Here is a table of 10 crystals of space group P-43m that contain tellurium with their density, band gap and lattice parameter a, all calculated with WC in SIESTA 5.4.2.

| crystal | density (g/cm³) | band gap (eV) | a (Å) |
|---|---|---|---|
| Mg3ZnTe4 | 4.20 | 2.06 | 6.35 |
| Zn4TeS3 | 4.63 | 1.28 | 5.58 |
| Mg3HgTe4 | 4.77 | 1.37 | 6.49 |
| Zn4Te3S | 5.34 | 1.11 | 5.95 |
| ZnCd3Te4 | 5.76 | 0.80 | 6.41 |
| Cd3PbTe4 | 5.94 | 0.46 | 6.66 |
| VCu3Te4 | 6.44 | 0.51 | 5.79 |
| TaCu3Te4 | 7.18 | 1.02 | 5.89 |
| Hg3PbTe4 | 7.48 | 0.31 | 6.64 |
| Hg4Te3S | 8.06 | 0.00 | 6.31 |

The largest lattice parameter a in the table belongs to Cd3PbTe4 (6.66 Å), and the smallest to Zn4TeS3 (5.58 Å). In this table there is no clear relation between the lattice parameter a and the band gap.

The 3 crystals that contain mercury have a mean lattice parameter a of 6.48 Å, while the rest average 6.09 Å. Compare Mg3ZnTe4 with Hg4Te3S: the lattice parameter a is 6.35 Å versus 6.31 Å, nearly equal, but the band gap is 2.06 eV versus 0.00 eV.